We calculated the minimum direct gaps of 10 crystals that contain fluorine with rSCAN in GPAW 26.7.0. The table gives the values. Structural relaxation had been carried out earlier with r2SCAN, and the relaxed structures were used as given. The mean atomic mass was taken from the chemical formula and was not calculated.

| crystal | mean atomic mass (u) | minimum direct gap (eV) |
|---|---|---|
| PbF3 (Fm-3m) | 66.0 | 3.03 |
| InF3 (R-3c) | 43.0 | 5.08 |
| CsRbPdBr5F (Imm2) | 82.6 | 1.02 |
| SiF3 (Fm-3m) | 21.3 | 4.97 |
| ZnF2 (rutile) | 34.5 | 4.18 |
| AlF3 (R-3c) | 21.0 | 9.06 |
| KSrCO3F (P-6m2) | 29.4 | 4.71 |
| SnF3 (Fm-3m) | 43.9 | 3.91 |
| NaBiF4 (R-3m) | 51.3 | 4.96 |
| ZnF2 (fluorite) | 34.5 | 4.90 |

The largest minimum direct gap in the table was found for AlF3 (9.06 eV), the smallest minimum direct gap for CsRbPdBr5F (1.02 eV). On the whole, the mean atomic mass was lower where the minimum direct gap was larger, although the tendency was not strict.

InF3 did not follow this tendency. Its minimum direct gap was larger than that of KSrCO3F (5.08 eV against 4.71 eV), yet its mean atomic mass was higher, at 43.0 u against 29.4 u. For SiF3 and NaBiF4, the minimum direct gap was almost the same (4.97 eV and 4.96 eV), while the mean atomic mass was clearly different (21.3 u and 51.3 u).